### Results on volume per atom and basal-plane phonon-limited resistivity at 300 K for crystals that contain gold

This report covers 17 crystals that contain gold. Their volume per atom and basal-plane phonon-limited resistivity at 300 K were obtained from r2SCAN calculations carried out in the unnamed code and are given in the following table. The column for mean atomic mass requires no calculation, since it is determined by the formula.

| crystal | structure | volume per atom (Å³) | basal-plane phonon-limited resistivity at 300 K (μΩ cm) | mean atomic mass (u) |
|---|---|---|---|---|
| In4AgAu | P4/mmm | 23.823 | 8.7 | 127.35 |
| AuSn | NiAs type | 22.996 | 10.9 | 157.84 |
| NiAuSn4 | P4/mmm | 22.684 | 13.9 | 121.75 |
| BaAl2AuGe | I4mm | 22.461 | 19.5 | 92.18 |
| BaAuSi2Ge | I4mm | 21.506 | 15.0 | 92.62 |
| AuRhSn2 | P-3m1 | 20.646 | 9.7 | 134.32 |
| ZrAu | P4/nmm | 19.921 | 14.0 | 144.10 |
| NiAuSnSb | P3m1 | 19.898 | 10.9 | 124.03 |
| InNiAuSn | P3m1 | 19.544 | 7.0 | 122.30 |
| In2Cu2Au | P3m1 | 17.825 | 7.1 | 110.74 |
| NbAu3 | P4/mmm | 17.471 | 11.4 | 170.95 |
| TaAu3 | P4/mmm | 17.445 | 10.4 | 192.96 |
| In2Ni2Au | P3m1 | 16.848 | 8.3 | 108.80 |
| TiAu | P4/nmm | 16.828 | 12.9 | 122.42 |
| InNiAu2 | P4/mmm | 16.430 | 16.5 | 141.86 |
| AuPt3 | I4/mmm | 15.799 | 13.7 | 195.55 |
| Cu3Au | I4/mmm | 13.040 | 2.8 | 96.90 |

At the upper end of the range, BaAl2AuGe reaches a basal-plane phonon-limited resistivity at 300 K of 19.5 μΩ cm. At the lower end stands Cu3Au, with 2.8 μΩ cm. No clear relation between basal-plane phonon-limited resistivity at 300 K and volume per atom is apparent in this table. Although the basal-plane phonon-limited resistivity at 300 K of NiAuSn4 (13.9 μΩ cm) is close to that of AuPt3 (13.7 μΩ cm), their volumes per atom differ markedly, at 22.684 Å³ and 15.799 Å³.